Computed density of states near the Fermi level and work function across films that contain nitrogen

Calculations with LDA in SIESTA gave the density of states near the Fermi level and work function of 7 films that contain nitrogen, which are listed here. Prior to these calculations, the structures were relaxed with r2SCAN.

| crystal | crystal structure | film | DOS within 0.2 eV of the Fermi level (states/eV per atom) | work function (eV) |
|---|---|---|---|---|
| TaNbCN(11-20) | P3m1 | 9.0 Å | 0.6 | 3.968 |
| ZrHf3N4(010) | C2/m | 8.0 Å | 0.5 | 3.236 |
| HfTiN2(100) | C2/m | 13.9 Å | 0.4 | 3.230 |
| Zr2TaC2N(001) | I4/mmm | 20.5 Å | 0.3 | 2.933 |
| ZrN(001) | rock salt | 15.9 Å | 0.3 | 2.483 |
| Zr2Hf3N5(010) | Immm | 4.5 Å | 0.5 | 2.475 |
| Y4HfN5(110) | I4/m | 10.7 Å | 0.2 | 1.316 |

The highest density of states near the Fermi level in the table belongs to TaNbCN(11-20), at 0.6 states/eV per atom. The lowest density of states near the Fermi level belongs to Y4HfN5(110), at 0.2 states/eV per atom. The density of states near the Fermi level is mostly higher where the work function is larger, though not in every case. The tendency does not hold for Zr2TaC2N(001) and Zr2Hf3N5(010). The work function of Zr2TaC2N(001) is larger, 2.933 eV against 2.475 eV, but its density of states near the Fermi level, 0.3 states/eV per atom, is lower than that of Zr2Hf3N5(010), 0.5 states/eV per atom. Although ZrN(001) and Zr2Hf3N5(010) differ little in work function, with 2.483 eV and 2.475 eV, the density of states near the Fermi level is 0.3 states/eV per atom for ZrN(001) and 0.5 states/eV per atom for Zr2Hf3N5(010).